Here we collect calculated values of the density of states near the Fermi level, work function and mean nearest-neighbour distance for 8 films that contain scandium. Every value comes from PBE calculations run in Quantum ESPRESSO 7.5.

```
crystal          crystal structure                     film  DOS within 0.2 eV of the Fermi level (states/eV per atom)  work function (eV)  mean nearest-neighbour distance (Å)
ScP(001)                 rock salt                    8.0 Å                                                       0.11               4.174                                 2.61
Sc2Zr3Hf3(0001)                  –  10 Å, Zr at the surface                                                       1.28               4.111                                 3.01
ScMnAu4(010)                  C2/m                    7.2 Å                                                       0.55               4.037                                 2.74
ScHf3(0001)               P6_3/mmc                    5.0 Å                                                       1.75               4.001                                 2.92
Sc2Hf3Ta3(0001)                  –  10 Å, Ta at the surface                                                       1.20               3.782                                 2.88
Sc2Pb(10-10)              P6_3/mmc                   13.3 Å                                                       1.64               3.517                                 3.01
Sc3TeSe2(110)                    –  12 Å, Te at the surface                                                       0.59               3.509                                 2.69
LiSc2Ga2(100)               P4/mbm                   10.3 Å                                                       1.00               3.463                                 2.72
```

Sorting the crystals by density of states near the Fermi level does not bring any clear order to the work function.